The table below lists the band gap and ionisation energy of 9 films with (001) faces that contain oxygen, all calculated with PBEsol in SIESTA 5.4.2.

```
crystal       crystal structure    film  band gap (eV)  ionisation energy (eV)
SiO2(001)              P4_32_12   7.0 Å            3.7                    8.11
SiGeO4(001)              P2_1/c   4.7 Å            4.2                    8.10
HfO2(001)                  Pbca  15.1 Å            3.3                    7.13
ZrO2(001)                P2_1/c   5.2 Å            3.9                    6.87
Al4GeO8(001)               C2/m  15.1 Å            1.9                    6.73
CrO2(001)              P4_2/mnm   5.8 Å            0.5                    6.04
LaScO3(001)                Pnma  11.3 Å            3.6                    5.48
ZnO(001)              rock salt  10.7 Å            1.0                    5.11
SrNiO2(001)                Cmcm   7.4 Å            0.2                    3.04
```

The band gap and the ionisation energy broadly rise together: a larger band gap usually comes with a higher ionisation energy. LaScO3(001) and Al4GeO8(001) run against this tendency. Although the band gap of LaScO3(001) is larger, 3.6 eV as against 1.9 eV, its ionisation energy (5.48 eV) is lower than that of Al4GeO8(001) (6.73 eV). At one end of the range sits SiO2(001), whose ionisation energy is 8.11 eV, and at the other end sits SrNiO2(001), with 3.04 eV.